# Calculated effective electron mass and band gap of crystals that contain tantalum

For 16 crystals that contain tantalum, the effective electron mass and band gap were calculated with PBE using SIESTA and are given below. The structures used here were obtained from an earlier relaxation with PBEsol. The mean atomic mass requires no calculation, as the formula determines it.

```
crystal,structure,electron mass (mₑ),mean atomic mass (u),band gap (eV)
KNaTaNbO6,R3,3.6,43,4.082
LiLa2TaO6,P2_1/c,2.2,56,3.931
YScTa2O8,P1,2.0,52,3.259
ScTa2AlO8,P2,1.8,47,3.512
LuYTa2O8,P2,1.8,63,3.996
LaScTa2O8,Cm,1.5,56,3.319
Sr3TaAl3Si2O14,P321,1.3,35,4.670
Li2TaCo3O8,R-3m,1.1,36,0.861
LiTaGeO5,C2/c,1.0,43,3.752
LiTa2AgO6,R3,0.9,57,2.205
ScTaO4,P-4m2,0.7,48,2.564
Ba2YTaO6,P4/mmm,0.6,64,2.489
Li2TaNbO6,R-3,0.6,38,2.810
LaTaSiGeO8,I-4m2,0.6,46,3.080
TaNbO5,P2_1/m,0.6,51,2.019
LaTaSn2O6,C2/m,0.4,65,1.506
```

In most cases, the band gap is larger where the effective electron mass is larger. Li2TaCo3O8 departs from this trend: its effective electron mass of 1.1 mₑ exceeds the 0.6 mₑ of Li2TaNbO6, yet its band gap of 0.861 eV is smaller than the 2.810 eV of Li2TaNbO6.

Likewise, YScTa2O8 combines a larger effective electron mass than Sr3TaAl3Si2O14 (2.0 mₑ vs. 1.3 mₑ) with a smaller band gap (3.259 eV vs. 4.670 eV). The largest effective electron mass belongs to KNaTaNbO6 (3.6 mₑ), the smallest to LaTaSn2O6 (0.4 mₑ).